### Point defects in crystals that contain titanium: calculated density of states near the Fermi level, distance to the site's neighbours and substitution energy

Here are the density of states near the Fermi level, distance to the site's neighbours and substitution energy I calculated for 13 point defects in crystals that contain titanium, using LDA as implemented in the unnamed code.

\begin{tabular}{lrrrrr}
\hline
crystal & crystal structure & defect & DOS within 0.4 eV of the Fermi level (states/eV per atom) & mean distance to neighbours (Å) & substitution energy (eV) \\
\hline
Ti2Ag & I4/mmm & In-doped, cell of 27 atoms & 0.8 & 2.8862 & -0.287 \\
TiTa3C3 & R3m & Zr-doped, cell of 28 atoms & 0.4 & 2.2694 & -0.280 \\
ZrHf2Ti2N5 & R3m & Ta-doped, cell of 40 atoms & 0.3 & 2.1928 & 1.550 \\
Ti5Al2C3 & R-3m & Mg-doped, cell of 40 atoms & 0.3 & 2.2309 & 3.812 \\
Ti2Ga & P6\_3/mmc & Zn-doped, cell of 36 atoms & 1.1 & 2.7541 & 0.994 \\
TiCoNiSi6 & I4mm & Ag-doped, cell of 36 atoms & 0.3 & 2.4836 & 2.981 \\
TiAlCu2 & Heusler & Hf-doped, cell of 32 atoms & 0.4 & 2.6216 & 0.008 \\
TiWC2 & R-3m & B-doped, cell of 52 atoms & 0.3 & 2.1715 & 0.094 \\
Ti & P6/mmm & Ta-doped, cell of 36 atoms & 1.1 & 2.8150 & 0.309 \\
Ti4VCrC4 & C2/m & B-doped, cell of 30 atoms & 0.6 & 2.0930 & 0.698 \\
Ti5WC6 & C2/m & Cl-doped, cell of 36 atoms & 0.3 & 2.3784 & 0.999 \\
TiTaAl2 & C2/m & Pb-doped, cell of 36 atoms & 0.6 & 2.8846 & 1.629 \\
TiTaW2Mo4 & R-3m & Hf-doped, cell of 32 atoms & 0.6 & 2.7395 & 0.351 \\
\hline
\end{tabular}

The density of states near the Fermi level and the distance to the site's neighbours broadly go together here, so that a higher density of states near the Fermi level usually comes with a larger distance to the site's neighbours. B-doped Ti4VCrC4 and Ag-doped TiCoNiSi6 go against the trend. With a density of states near the Fermi level of 0.6 states/eV per atom, B-doped Ti4VCrC4 lies above Ag-doped TiCoNiSi6 at 0.3 states/eV per atom, while its distance to the site's neighbours is smaller, at 2.0930 Å against 2.4836 Å.